I ran SCAN calculations in VASP for 12 crystals of space group P2_1/c. The table gives their band gaps. The crystal structures had been relaxed beforehand with r2SCAN, a different method from the one used here. Unlike the other columns, the mean atomic mass is fixed by the formula.

| crystal | band gap (eV) | mean atomic mass (u) |
|---|---|---|
| Na3YCl6 | 5.79 | 37 |
| ZrGeO4 | 3.10 | 38 |
| ZrO2 | 4.13 | 41 |
| I2O5 | 3.05 | 48 |
| ZrHfO4 | 4.18 | 56 |
| HfO2 | 4.52 | 70 |
| TaNO | 2.26 | 70 |
| TaPO | 0.00 | 76 |
| TaAsO | 0.00 | 91 |
| HfSe2 | 0.83 | 112 |
| Ag2Te | 0.00 | 114 |
| PdBi | 0.00 | 158 |

The 3 crystals that contain tantalum have a mean band gap of 0.75 eV. The others average 2.84 eV. Band gap and mean atomic mass mostly move in opposite directions. Where the band gap is larger, the mean atomic mass is usually lower. HfO2 is one case that doesn't fit. Its band gap of 4.52 eV is larger than the 3.10 eV of ZrGeO4. Its mean atomic mass of 70 u is higher than the 38 u of ZrGeO4. A further case is HfSe2 next to TaPO. The band gap is 0.83 eV for HfSe2 and 0.00 eV for TaPO, which makes it larger for HfSe2. The mean atomic mass of HfSe2, at 112 u, is still higher than that of TaPO, at 76 u.